# Table of minimum optical phonon frequency, shear modulus, elastic constant C11 and elastic constant C12 for crystals of space group P3m1

Each of the 12 crystals of space group P3m1 in the table was calculated with PET-OMat-S in UPET, and the columns give the minimum optical phonon frequency, shear modulus, elastic constant C11 and elastic constant C12 that came out.

```
crystal      min. optical phonon at Γ (cm⁻¹)  shear modulus (GPa)  C11 (GPa)  C12 (GPa)
Mg5HgTe4Se2                            18.47                12.36      54.34      31.14
Cd6TeS5                                22.19                16.40      70.93      39.79
Mg6TeS5                                32.99                16.67      74.41      40.64
MgCdTe2                                33.97                12.70      53.48      28.95
MgZn3Cd2O6                             37.76                33.67     150.47      83.59
Co5Ni4Pt                               38.74                90.88     343.55     144.30
MgPb2Se2S                              43.91                25.33      75.93      33.66
Co3Ni4Ge4                              54.36                49.69     268.34     172.84
GaAlAs2                                62.69                39.22     120.30      41.98
Co5Ni3SiGe3                            66.84                32.04     279.32     223.65
Nb3Co2NiSi3                            74.33                60.16     255.96     104.35
Sc2AlInN4                              84.66                53.97     227.06     111.48
```

The minimum optical phonon frequency spans the range from 18.47 cm⁻¹ for Mg5HgTe4Se2 to 84.66 cm⁻¹ for Sc2AlInN4. The minimum optical phonon frequency and the shear modulus broadly move together here. Where the minimum optical phonon frequency is higher, the shear modulus is mostly higher too. The tendency does not hold for Co5Ni3SiGe3 and Co5Ni4Pt. The minimum optical phonon frequency of Co5Ni3SiGe3 is higher, 66.84 cm⁻¹ compared with 38.74 cm⁻¹, but its shear modulus, 32.04 GPa, is lower than that of Co5Ni4Pt, 90.88 GPa. MgPb2Se2S and MgZn3Cd2O6 do not follow the tendency either. With 43.91 cm⁻¹ for MgPb2Se2S and 37.76 cm⁻¹ for MgZn3Cd2O6, the minimum optical phonon frequency is higher for MgPb2Se2S, while the shear modulus is lower for MgPb2Se2S, at 25.33 GPa against 33.67 GPa. Averaged over the 4 crystals that contain tellurium, the minimum optical phonon frequency is 26.91 cm⁻¹. For the remaining crystals the average is 57.91 cm⁻¹.

These results do not establish that all of the crystals can be made. Some of them have so far existed only on paper.